This section reports calculated band gap and elastic constant C44 for 7 crystals that contain strontium. All values were obtained with GAM as implemented in VASP 6.6.1.

```
crystal	structure	band gap (eV)	C44 (GPa)
SrCa2S3	P-3m1	2.70	39
SrCa2Se3	P-3m1	2.26	31
SrCa2Te3	P-3m1	1.76	23
SrB2C2	I4/mcm	0.54	53
Sr2Au2AsP	P-6m2	0.00	21
SrRhAs	P6_3/mmc	0.00	22
SrIrAs	P6_3/mmc	0.00	23
```

No crystal in the table exceeds the elastic constant C44 of SrB2C2, which is 53 GPa, and none falls below that of Sr2Au2AsP, which is 21 GPa. Crystals with a higher elastic constant C44 tend to have a larger band gap as well, although the relation is not strict. Not every pair follows the trend, however. SrB2C2 has a higher elastic constant C44 than SrCa2Se3, with 53 GPa compared with 31 GPa, but its band gap of 0.54 eV is smaller than the 2.26 eV of SrCa2Se3. Along the series SrCa2S3 39 GPa, SrCa2Se3 31 GPa, SrCa2Te3 23 GPa, in which a single element is exchanged for the one below it in its group, the elastic constant C44 becomes smaller at each step.